Defect formation energy, outward shift of the neighbours and maximum shift of a host atom across antimony vacancies

For 8 antimony vacancies, the defect formation energy, outward shift of the neighbours and maximum shift of a host atom were calculated with PBE using VASP, and the results are collected below.

| crystal | crystal structure | defect | defect formation energy (eV) | mean outward shift of neighbours (Å) | max. shift of a host atom (Å) |
|---|---|---|---|---|---|
| GaIn2Sb3 | P3m1 | Sb vacancy (next to 4 In), cell of 23 atoms | 1.984 | -0.24 | 0.91 |
| AlGa3InSb5 | Imm2 | Sb vacancy (site 3 of 5), cell of 29 atoms | 2.838 | -0.04 | 0.90 |
| Al2Ga2Sb2AsP | Pm | Sb vacancy (site 2 of 2), cell of 31 atoms | 2.003 | -0.25 | 0.89 |
| B2SbAs | P-4m2 | Sb vacancy, cell of 31 atoms | 4.751 | -0.19 | 0.77 |
| Ga2SbP | P-4m2 | Sb vacancy, cell of 31 atoms | 1.737 | -0.46 | 0.67 |
| Ga2In3Sb2As3 | R3m | Sb vacancy (next to 4 In), cell of 29 atoms | 1.358 | -0.31 | 0.57 |
| La2Au3Sb | Pmm2 | Sb vacancy, +1% biaxial strain in the (001) plane, cell of 23 atoms | 1.670 | -0.24 | 0.29 |
| LaSb | rock salt | Sb vacancy, cell of 31 atoms | 0.461 | 0.08 | 0.08 |

The defect formation energy mostly rises along with the maximum shift of a host atom. The Sb vacancy in GaIn2Sb3 does not fit this tendency. Its maximum shift of a host atom is larger than that of the Sb vacancy in B2SbAs (0.91 Å against 0.77 Å), yet its defect formation energy is lower (1.984 eV against 4.751 eV). Of all the crystals listed, the Sb vacancy in B2SbAs comes out with the highest defect formation energy (4.751 eV), while the Sb vacancy in LaSb has the lowest (0.461 eV). The defect energies are for neutral defects and for atoms exchanged with the pure elements.